## Films with (110) faces: density of states near the Fermi level and maximum atomic spin moment

The table lists the density of states near the Fermi level and maximum atomic spin moment of 9 films with (110) faces. All values were calculated with PBEsol in VASP 6.6.1.

```json
[
  {"crystal": "NiPd(110)", "crystal structure": "P4/mmm", "film": "5.7 Å", "DOS within 0.2 eV of the Fermi level (states/eV per atom)": 1.8, "max. spin moment of an atom (μB)": 0.859},
  {"crystal": "V2PtIr(110)", "crystal structure": "–", "film": "8 Å, Pt at the surface", "DOS within 0.2 eV of the Fermi level (states/eV per atom)": 1.3, "max. spin moment of an atom (μB)": 0.476},
  {"crystal": "Fe2Ni2Ru(110)", "crystal structure": "–", "film": "8 Å, Ru at the surface", "DOS within 0.2 eV of the Fermi level (states/eV per atom)": 1.1, "max. spin moment of an atom (μB)": 2.672},
  {"crystal": "Co(110)", "crystal structure": "–", "film": "9 Å, Co at the surface", "DOS within 0.2 eV of the Fermi level (states/eV per atom)": 1.1, "max. spin moment of an atom (μB)": 1.821},
  {"crystal": "AlFe2Rh(110)", "crystal structure": "–", "film": "8 Å, Rh at the surface", "DOS within 0.2 eV of the Fermi level (states/eV per atom)": 1.1, "max. spin moment of an atom (μB)": 2.952},
  {"crystal": "MnAl2Co(110)", "crystal structure": "P4/mmm", "film": "5.9 Å", "DOS within 0.2 eV of the Fermi level (states/eV per atom)": 0.9, "max. spin moment of an atom (μB)": 2.944},
  {"crystal": "MnGa(110)", "crystal structure": "P4/mmm", "film": "5.7 Å", "DOS within 0.2 eV of the Fermi level (states/eV per atom)": 0.9, "max. spin moment of an atom (μB)": 3.123},
  {"crystal": "MnTe(110)", "crystal structure": "rock salt", "film": "7.9 Å", "DOS within 0.2 eV of the Fermi level (states/eV per atom)": 0.8, "max. spin moment of an atom (μB)": 4.153},
  {"crystal": "AlFeCo2(110)", "crystal structure": "Heusler", "film": "8.0 Å", "DOS within 0.2 eV of the Fermi level (states/eV per atom)": 0.7, "max. spin moment of an atom (μB)": 2.718}
]
```

In this table, the density of states near the Fermi level mostly falls as the maximum atomic spin moment rises. A few crystals may depart from this. An example against the trend is MnGa(110). Its maximum atomic spin moment of 3.123 μB exceeds the 2.718 μB of AlFeCo2(110). Its density of states near the Fermi level of 0.9 states/eV per atom is nonetheless higher than that of AlFeCo2(110), which is 0.7 states/eV per atom.

Of the crystals listed, 3 contain manganese. These have a mean density of states near the Fermi level of 0.9 states/eV per atom, compared with 1.2 states/eV per atom for the remainder. Of all crystals listed, NiPd(110) has the highest density of states near the Fermi level (1.8 states/eV per atom). AlFeCo2(110) has the lowest density of states near the Fermi level (0.7 states/eV per atom).